### Point defects in crystals that contain aluminium: substitution energy and density of states near the Fermi level

To get a feel for how such data can be read, we start from a table of 12 point defects in crystals that contain aluminium. Their substitution energy and density of states near the Fermi level were calculated with PBEsol in SIESTA.

| crystal | crystal structure | defect | substitution energy (eV) | DOS within 0.4 eV of the Fermi level (states/eV per atom) |
|---|---|---|---|---|
| SrAl2Si2 | P-3m1 | Ge-doped, cell of 30 atoms | 0.505 | 0.2 |
| AlAgTe2 | P3m1 | Zn-doped, cell of 36 atoms | −0.368 | 0.2 |
| TaNbAl6 | C2/m | Zn-doped, cell of 24 atoms | 0.257 | 0.2 |
| Al2CuAu | P2_1/m | Cd-doped, cell of 32 atoms | 1.083 | 0.2 |
| Al6CoNiCu2 | P3m1 | Li-doped, cell of 30 atoms | 0.681 | 0.2 |
| Al5NiCu2Ag2 | Cm | Sn-doped, cell of 30 atoms | 0.803 | 0.2 |
| BaAl4 | I4/mmm | Cd-doped, −1.5% biaxial strain in the (001) plane, cell of 25 atoms | −0.045 | 0.3 |
| AlCu | R-3m | Sn-doped, cell of 32 atoms | 1.041 | 0.3 |
| TiTaAl4 | Amm2 | Zn-doped, cell of 36 atoms | 0.007 | 0.4 |
| AlGaMo6 | Pm-3 | Cd-doped, cell of 32 atoms | 2.035 | 0.4 |
| SrCaZr2Al8 | R3m | Nb-doped, cell of 48 atoms | 1.044 | 0.5 |
| Ti3Al8Mo | Imm2 | Zn-doped, cell of 24 atoms | 0.128 | 0.6 |

For these crystals, the substitution energy varies without any clear link to the density of states near the Fermi level. Of all the crystals listed, Cd-doped AlGaMo6 has the highest substitution energy (2.035 eV) and Zn-doped AlAgTe2 the lowest (−0.368 eV). All defects here are neutral, and their energies refer to atoms exchanged with the pure elements.